### Scandium vacancies: defect formation energy, maximum shift of a host atom and outward shift of the neighbours

The defect formation energy, maximum shift of a host atom and outward shift of the neighbours given here for 12 scandium vacancies are computed values. They come from SevenNet-0 calculations carried out with SevenNet 0.13.0.

| crystal | crystal structure | defect | defect formation energy (eV) | max. shift of a host atom (Å) | mean outward shift of neighbours (Å) |
|---|---|---|---|---|---|
| ScGa2InO6 | R3 | Sc vacancy, cell of 39 atoms | 12.639 | 0.22 | 0.16 |
| ScTaO4 | Cmmm | Sc vacancy, −3% biaxial strain in the (100) plane, cell of 23 atoms | 12.153 | 1.08 | 0.07 |
| ScAl3O6 | R3 | Sc vacancy, cell of 39 atoms | 11.918 | 0.22 | 0.13 |
| CuScO2 | R-3m | Sc vacancy, cell of 27 atoms | 9.042 | 0.29 | 0.29 |
| ScGaN2 | P3m1 | Sc vacancy, cell of 35 atoms | 8.640 | 0.53 | 0.21 |
| Sc3InN4 | I4/mmm | Sc vacancy (site 1 of 2), cell of 31 atoms | 7.497 | 0.18 | 0.14 |
| ScAlN2 | Pmmm | Sc vacancy, +1.6% biaxial strain in the (100) plane, cell of 63 atoms | 6.293 | 0.66 | 0.05 |
| ScInN2 | R-3m | Sc vacancy, cell of 27 atoms | 5.765 | 0.18 | 0.17 |
| Sc2CO | R-3m | Sc vacancy, cell of 27 atoms | 4.670 | 0.24 | 0.15 |
| YScCo4B4 | P4/mmm | Sc vacancy, cell of 39 atoms | 4.361 | 0.06 | -0.02 |
| Sc5N4 | R-3m | Sc vacancy (site 3 of 3), cell of 35 atoms | 1.614 | 0.17 | 0.15 |
| ScIn3 | Cu3Au type | Sc vacancy, cell of 31 atoms | 0.223 | 0.04 | -0.04 |

The maximum shift of a host atom of the Sc vacancy in ScTaO4 is the largest in this set, at 1.08 Å. At the other end, the Sc vacancy in ScIn3 has a maximum shift of a host atom of 0.04 Å. There is a tendency for defect formation energy and maximum shift of a host atom to move in the same direction. Crystals with a higher defect formation energy mostly show a larger maximum shift of a host atom. The trend does not hold for the Sc vacancy in ScGa2InO6 and the Sc vacancy in ScAlN2. The Sc vacancy in ScGa2InO6 has a higher defect formation energy than the Sc vacancy in ScAlN2 (12.639 eV and 6.293 eV). Its maximum shift of a host atom of 0.22 Å is still smaller than the 0.66 Å of the Sc vacancy in ScAlN2. The Sc vacancy in Sc3InN4 and the Sc vacancy in Sc2CO form another exception. The defect formation energy of the Sc vacancy in Sc3InN4 (7.497 eV) is higher than that of the Sc vacancy in Sc2CO (4.670 eV). The maximum shift of a host atom of the Sc vacancy in Sc3InN4 (0.18 Å) is, however, smaller than that of the Sc vacancy in Sc2CO (0.24 Å). Compare the Sc vacancy in ScTaO4 and the Sc vacancy in ScAl3O6. Their defect formation energies are 12.153 eV and 11.918 eV, nearly equal. Their maximum shifts of a host atom are 1.08 Å and 0.22 Å, clearly different.

The defects considered here carry no charge. Atoms removed or added are exchanged with the pure elements.